For 9 point defects in crystals that contain bismuth, the maximum gap near the Fermi level and distance to the site's neighbours given below were obtained from rev-vdW-DF2 calculations carried out in Quantum ESPRESSO 7.5.

| crystal | crystal structure | defect | max. gap near the Fermi level (eV) | mean distance to neighbours (Å) |
|---|---|---|---|---|
| GeBi2Sb2Te7 | P3m1 | I-doped, cell of 36 atoms | 0.20 | 3.29 |
| Bi2Sb2Te5Se | Cm | Br-doped, cell of 30 atoms | 0.21 | 3.13 |
| Bi2TeI | R-3m | 6.25% Pb, −1.6% biaxial strain in the (0001) plane | 0.22 | 3.22 |
| GeBiSbTe4 | R3m | Se-doped, cell of 28 atoms | 0.35 | 2.90 |
| Ge2BiSbTe5 | P3m1 | 5% As | 0.38 | 2.84 |
| GeBi4Te7 | P-3m1 | Sb-doped, cell of 36 atoms | 0.38 | 3.18 |
| Ge2Bi2Te5 | P-3m1 | P-doped, cell of 36 atoms | 0.58 | 2.86 |
| BiIO | P4/nmm | Pb-doped, cell of 24 atoms | 1.65 | 2.52 |
| BiSBr | Pnma | Cl-doped, cell of 24 atoms | 1.81 | 2.92 |

A larger maximum gap near the Fermi level is, for most entries, accompanied by a smaller distance to the site's neighbours. The trend does not hold for Cl-doped BiSBr and Ge2BiSbTe5 with 5% As. Although the maximum gap near the Fermi level of Cl-doped BiSBr, 1.81 eV, is larger than that of Ge2BiSbTe5 with 5% As, 0.38 eV, the distance to the site's neighbours of Cl-doped BiSBr (2.92 Å) is larger than that of Ge2BiSbTe5 with 5% As (2.84 Å). Averaged over the 4 crystals that contain antimony, the maximum gap near the Fermi level is 0.28 eV. For the remaining crystals the mean is 0.93 eV. With 1.81 eV, Cl-doped BiSBr has the largest maximum gap near the Fermi level of all entries, whereas the maximum gap near the Fermi level of I-doped GeBi2Sb2Te7, 0.20 eV, is the smallest.